Table of lattice parameter a and density for crystals of space group Cmme that contain oxygen

What follows is a table of lattice parameter a and density for 7 crystals of space group Cmme that contain oxygen, computed with Quantum ESPRESSO at the PBEsol level. Unlike the other columns, the mean atomic mass is not calculated in these runs. It is derived from the formula alone.

\begin{tabular}{lrrr}
\hline
crystal & mean atomic mass (u) & a (Å) & density (g/cm³) \\
\hline
CuAgO & 62.47 & 5.92 & 7.1 \\
InAuO & 109.26 & 6.19 & 9.3 \\
InAg3O2 & 78.40 & 6.14 & 7.3 \\
TlCuO & 94.64 & 6.87 & 8.4 \\
InCu3O2 & 56.24 & 5.96 & 6.3 \\
Li3InO2 & 27.94 & 5.92 & 3.4 \\
InCuO & 64.79 & 5.92 & 6.4 \\
\hline
\end{tabular}

A higher density mostly goes together with a larger lattice parameter a in this set, with some exceptions. Set against InCu3O2, CuAgO breaks the pattern: with 7.1 g/cm³ its density is higher than the 6.3 g/cm³ of InCu3O2, but with 5.92 Å its lattice parameter a is smaller than the 5.96 Å of InCu3O2.